Computed values of band gaps for crystals that contain indium

The following table gives 8 crystals that contain indium together with their band gaps, as obtained from PBE calculations run in CP2K. Before these calculations, the structures had been relaxed with another method, r2SCAN. The mean atomic mass, by contrast, is not a result of the calculations. It can be found from the formula.

| crystal | structure | band gap (eV) | mean atomic mass (u) |
|---|---|---|---|
| GaInAg2Se4 | I-4 | 0.17 | 89.52 |
| AlIn2N3 | C2/m | 0.67 | 49.77 |
| GaIn3Te4 | I-42m | 0.00 | 115.57 |
| GaIn2Se3 | Immm | 0.00 | 89.38 |
| Sc2AlIn3N6 | Fmmm | 0.80 | 45.45 |
| Sc2Al2InN5 | Immm | 1.39 | 32.87 |
| GaIn2Sb2As | P3m1 | 0.00 | 102.97 |
| InPb4Te5 | I4/mmm | 0.00 | 158.16 |

As a rule, though not without exceptions, the crystals whose band gap is larger have a lower mean atomic mass. One exception is worth pointing out: GaInAg2Se4 has a larger band gap than GaIn2Se3 (0.17 eV against 0.00 eV), but its mean atomic mass is higher, 89.52 u compared with 89.38 u.